### Crystals with the rock-salt structure: calculated density, lattice parameter a and Poisson's ratio

The table below lists the density, lattice parameter a and Poisson's ratio of 9 crystals with the rock-salt structure, calculated with r2SCAN+rVV10 in VASP 6.6.1. The mean atomic mass in the table is not a calculated result but follows directly from the chemical formula.

```
crystal  density (g/cm³)  mean atomic mass (u)  a (Å)  Poisson's ratio
NaF                 2.96                  21.0   4.55           0.2287
LiCl                2.15                  21.2   5.07           0.2161
TiC                 4.92                  29.9   4.33           0.2063
TiN                 5.42                  30.9   4.23           0.2243
RbH                 2.72                  43.2   5.95           0.2180
SnS                 5.19                  75.4   5.78           0.2679
SnSe                6.15                  98.8   5.98           0.2695
YSb                 5.89                 105.3   6.19           0.2419
YBi                 7.93                 148.9   6.30           0.2450
```

The Poisson's ratio ranges from 0.2063 for TiC to 0.2695 for SnSe. There is a broad tendency for a higher Poisson's ratio to go with a higher density. Compare RbH with TiC: the former has the higher Poisson's ratio, at 0.2180 against 0.2063, but its density of 2.72 g/cm³ is lower than the 4.92 g/cm³ of TiC. The comparison of SnS with YSb also runs counter to the trend. With 0.2679, SnS has the higher Poisson's ratio (the value for YSb is 0.2419), but its density of 5.19 g/cm³ is lower than the 5.89 g/cm³ obtained for YSb.